For 6 manganese-doped crystals, the substitution energy and density of states near the Fermi level were calculated with PBE in GPAW 26.7.0 and are given in the table.

| crystal | crystal structure | defect | substitution energy (eV) | DOS within 0.4 eV of the Fermi level (states/eV per atom) |
|---|---|---|---|---|
| V | bcc | Mn-doped, cell of 32 atoms | −0.6 | 1.6 |
| V6FeNi | Pm-3 | Mn-doped, cell of 32 atoms | 0.1 | 1.0 |
| Nb2W | P-3m1 | Mn-doped, +1% biaxial strain in the (0001) plane, cell of 27 atoms | 0.3 | 0.9 |
| Al2NiRu | Heusler | Mn-doped, cell of 32 atoms | 0.8 | 0.4 |
| CoNiSi4 | R-3m | Mn-doped, cell of 24 atoms | 1.1 | 0.3 |
| SiGe6C | P3m1 | Mn-doped, cell of 32 atoms | 1.6 | 0.2 |

Without exception, the crystal ranked highest in the density of states near the Fermi level ranks lowest in the substitution energy, and so on down the list. Among these crystals, the substitution energy is highest for Mn-doped SiGe6C (1.6 eV) and lowest for Mn-doped V (−0.6 eV).